**How crystals of space group I4_1/a that contain oxygen compare: lattice parameter c, band gap and basal-plane lattice thermal conductivity at 300 K**

Below are calculated lattice parameter c, band gap and basal-plane lattice thermal conductivity at 300 K for 13 crystals of space group I4_1/a that contain oxygen. The calculations used r2SCAN and ran in the unnamed code.

| crystal | c (Å) | band gap (eV) | basal-plane lattice thermal conductivity at 300 K (W/(m K)) |
|---|---|---|---|
| BaMoO4 | 12.7554 | 4.51 | 3 |
| BaWO4 | 12.6826 | 5.25 | 3 |
| MoPbO4 | 12.0664 | 3.01 | 1 |
| SrMoO4 | 11.9841 | 4.16 | 4 |
| SrWO4 | 11.9324 | 4.97 | 3 |
| CaMoO4 | 11.3824 | 3.81 | 4 |
| CaWO4 | 11.3414 | 4.60 | 3 |
| YVO4 | 11.2032 | 3.17 | 8 |
| LuVO4 | 10.9914 | 2.94 | 7 |
| ScVO4 | 10.6189 | 2.77 | 6 |
| ZrGeO4 | 10.5943 | 4.60 | 15 |
| HfGeO4 | 10.5206 | 5.02 | 14 |
| TiGeO4 | 10.3205 | 3.08 | 6 |

ZrGeO4 has the highest basal-plane lattice thermal conductivity at 300 K in the table, at 15 W/(m K). MoPbO4 has the lowest, at 1 W/(m K). Crystals with a larger lattice parameter c mostly have a lower basal-plane lattice thermal conductivity at 300 K. The rule is not strict, though. The tendency does not hold for SrMoO4 and CaWO4. With 11.9841 Å against 11.3414 Å, SrMoO4 has the larger lattice parameter c, but with 4 W/(m K) against 3 W/(m K), its basal-plane lattice thermal conductivity at 300 K is higher. Group the crystals by whether they contain germanium. The 3 that do have a mean basal-plane lattice thermal conductivity at 300 K of 12 W/(m K). The others have 4 W/(m K). Compare ScVO4 and ZrGeO4. Their lattice parameter c barely differs: 10.6189 Å against 10.5943 Å. Their basal-plane lattice thermal conductivity at 300 K does: 6 W/(m K) against 15 W/(m K).